# Computed band gaps in crystals that contain selenium

For 12 crystals that contain selenium I calculated the band gaps with revPBE+D3(BJ), using VASP, and the following table sets out the results. I should add that the structures themselves were relaxed earlier with PBE, not with the method used for these values. Unlike the other values, the mean atomic mass follows from the chemical formula and not from the calculations.

| crystal | band gap (eV) | mean atomic mass (u) |
|---|---|---|
| MgZnSeS (P3m1) | 1.778 | 50.18 |
| MgCdSeS (R3m) | 1.753 | 61.94 |
| Zn2SeS (R3m) | 1.483 | 60.45 |
| Rb5NaSe3 (P-62m) | 1.283 | 76.36 |
| Rb5AgSe3 (P-62m) | 1.038 | 85.79 |
| Cd2SeS (P3m1) | 0.824 | 83.96 |
| Rb5AuSe3 (P-62m) | 0.798 | 95.69 |
| Rb5CuSe3 (P-62m) | 0.524 | 80.87 |
| Cd2SeS (C2/m) | 0.280 | 83.96 |
| Cu2SeO5 (C2/m) | 0.000 | 35.76 |
| Cu4SeSO10 (Cm) | 0.000 | 32.83 |
| Cd5Hg3SeS7 (R3m) | 0.000 | 91.70 |

Knowing the mean atomic mass of a crystal in this table tells us little about its band gap. Of the crystals in the table, 3 contain copper. Their mean band gap is 0.175 eV, against 1.026 eV for the remaining ones. Consider Rb5CuSe3 0.524 eV, Rb5AgSe3 1.038 eV, Rb5AuSe3 0.798 eV. Each step replaces an element by the next one down the same group, but the band gap does not follow a single direction.

I should add that calculations of this kind cannot show whether every crystal here can be made. Some exist only on paper.